Calculations with PET-OMat-S in UPET gave the outward shift of the neighbours, maximum shift of a host atom and defect formation energy of 10 point defects in crystals that contain nitrogen, which are collected in the table below.

```
crystal    crystal structure                                               defect  mean outward shift of neighbours (Å)  max. shift of a host atom (Å)  defect formation energy (eV)
AlGaIn2N4               P3m1    Al-on-Ga antisite (site 1 of 2), cell of 48 atoms                                 -0.06                           0.06                         -1.71
GaBSbN                  P3m1                  Ga-on-Sb antisite, cell of 36 atoms                                 -0.05                           0.23                         -0.17
Sc2InN3                 C2/m            N vacancy (site 2 of 4), cell of 23 atoms                                 -0.01                           0.31                          2.18
ZrHfN2                P4/mmm  N vacancy (next to 4 Hf and 2 Zr), cell of 31 atoms                                  0.03                           0.04                          3.39
Sc4AlN5                 R-3m            N vacancy (site 2 of 3), cell of 39 atoms                                  0.06                           0.06                          3.79
HfTiCN                   R3m                          N vacancy, cell of 27 atoms                                  0.08                           0.11                          3.04
HfTi4N5                 C2/m           N vacancy (next to 6 Ti), cell of 29 atoms                                  0.11                           0.13                          2.97
Zr2HfN3                 P2/m                         Hf vacancy, cell of 23 atoms                                  0.12                           0.14                          2.57
Zr5HfN6                P-6m2           Zr vacancy (site 1 of 3), cell of 35 atoms                                  0.13                           0.14                          3.91
ScInN2                    Cm           Sc vacancy (site 2 of 3), cell of 35 atoms                                  0.23                           0.33                          9.90
```

No crystal in the table exceeded the Sc vacancy in ScInN2 in outward shift of the neighbours (0.23 Å), and none fell below the Al-on-Ga antisite in AlGaIn2N4 (-0.06 Å). Crystals with a larger outward shift of the neighbours tended to have a higher defect formation energy as well. One exception was the Hf vacancy in Zr2HfN3, whose outward shift of the neighbours of 0.12 Å was larger than the 0.03 Å of the N vacancy in ZrHfN2, while its defect formation energy, 2.57 eV, was lower than that of the N vacancy in ZrHfN2, 3.39 eV.

Each defect was neutral, and its energy was defined for atoms exchanged with the pure elements.